This entry records band gap, surface energy, ionisation energy and mean nearest-neighbour distance of 9 films with (010) faces that contain nitrogen. The values were calculated with PBEsol, using the unnamed plane-wave code.

| crystal | crystal structure | film | band gap (eV) | surface energy (J/m²) | ionisation energy (eV) | mean nearest-neighbour distance (Å) |
|---|---|---|---|---|---|---|
| SrN6(010) | Fddd | 14.4 Å | 3.337 | 0.3 | 5.64 | 1.382 |
| Si2CN4(010) | P2_1/m | 4.1 Å | 0.724 | 2.1 | 5.56 | 1.514 |
| AlAsN2O(010) | Cc | 11.6 Å | 2.183 | 1.6 | 6.40 | 1.731 |
| CdGeN2(010) | Pna2_1 | 3.4 Å | 1.421 | 1.4 | 5.73 | 1.861 |
| Ta2WMoN4(010) | Cm | 6.1 Å | 0.191 | 1.4 | 3.94 | 1.953 |
| Y2ScGaN4(010) | Cm | 6.5 Å | 1.183 | 1.6 | 3.18 | 2.012 |
| Sc3AlN4(010) | C2/m | 7.7 Å | 0.571 | 2.9 | 3.49 | 2.034 |
| NaLi2Sc3N3Cl3(010) | Cm | 5.0 Å | 2.122 | 1.0 | 4.92 | 2.069 |
| Ba2ZnAsN(010) | P2_1/m | 6.2 Å | 0.250 | 0.9 | 3.09 | 2.229 |

A tendency showed between ionisation energy and band gap: the two mostly rose together. Ta2WMoN4(010) and Y2ScGaN4(010) did not fit the tendency. Ta2WMoN4(010) had the higher ionisation energy, 3.94 eV against 3.18 eV, and still the smaller band gap, 0.191 eV against 1.183 eV. SrN6(010) and Si2CN4(010) had nearly the same ionisation energy (5.64 eV and 5.56 eV) but clearly different band gap: 3.337 eV against 0.724 eV.